Listed below are the band gap and formation energy of 8 crystals of space group Pm that contain oxygen. All values are calculated, with PBEsol as the method and GPAW as the program. The band gaps reported here, calculated with PBEsol, are usually smaller than measured values.

```
crystal      band gap (eV)  formation energy (eV/atom)
KAuH2O2                0.0                     -0.7680
MgHg3O4                0.0                     -0.8310
TiNbV2O8               0.0                     -2.5616
Ag2TeH2O               0.0                     -0.1620
CrSnO5                 0.5                     -1.4075
HfTi3O8                3.0                     -3.1116
LaY3Sc4O12             4.3                     -3.6294
Na2AsPH8O10            4.4                     -1.4689
```

Of the crystals in the table, Ag2TeH2O has the highest formation energy, at -0.1620 eV/atom, and LaY3Sc4O12 the lowest, at -3.6294 eV/atom. Where the band gap is larger, the formation energy is usually lower. This does not hold for CrSnO5 and TiNbV2O8. The band gap is 0.5 eV for CrSnO5 and 0.0 eV for TiNbV2O8, while the formation energy is -1.4075 eV/atom and -2.5616 eV/atom, so the formation energy of CrSnO5 is higher. For the 3 entries that contain hydrogen, the mean formation energy amounts to -0.7996 eV/atom, as against -2.3082 eV/atom for the remainder.